# Density, volume per atom, minimum direct gap and formation energy computed for a set of crystals of space group Cm

The table lists the density, volume per atom, minimum direct gap and formation energy of 6 crystals of space group Cm, calculated with revTPSS in VASP 6.6.1.

| crystal | density (g/cm³) | volume per atom (Å³) | minimum direct gap (eV) | formation energy (eV/atom) |
|---|---|---|---|---|
| Y2Sc3AlN6 | 4.77 | 12.29 | 0.50 | -1.671 |
| Ge4SnTe4Se | 6.17 | 26.89 | 0.38 | -0.172 |
| Al2Ga2InAs5 | 4.74 | 23.91 | 0.96 | -0.331 |
| Y2AlIn3N6 | 6.83 | 12.83 | 0.48 | -0.620 |
| Al2Ga2InSb5 | 5.04 | 30.19 | 0.62 | -0.075 |
| Y2AlGa3N6 | 5.31 | 12.98 | 1.78 | -0.875 |

The formation energy and the volume per atom tend to rise together across the table. An exception appears when Y2AlIn3N6 is compared with Y2AlGa3N6. With a formation energy of -0.620 eV/atom against -0.875 eV/atom, Y2AlIn3N6 has the higher formation energy, while its volume per atom (12.83 Å³) is smaller than that of Y2AlGa3N6 (12.98 Å³). Among these crystals, the volume per atom is largest for Al2Ga2InSb5 (30.19 Å³) and smallest for Y2Sc3AlN6 (12.29 Å³). The 3 crystals that contain yttrium have a mean volume per atom of 12.70 Å³. The others have a mean volume per atom of 27.00 Å³.

The calculations say nothing about whether each crystal can actually be made. Several of them are hypothetical.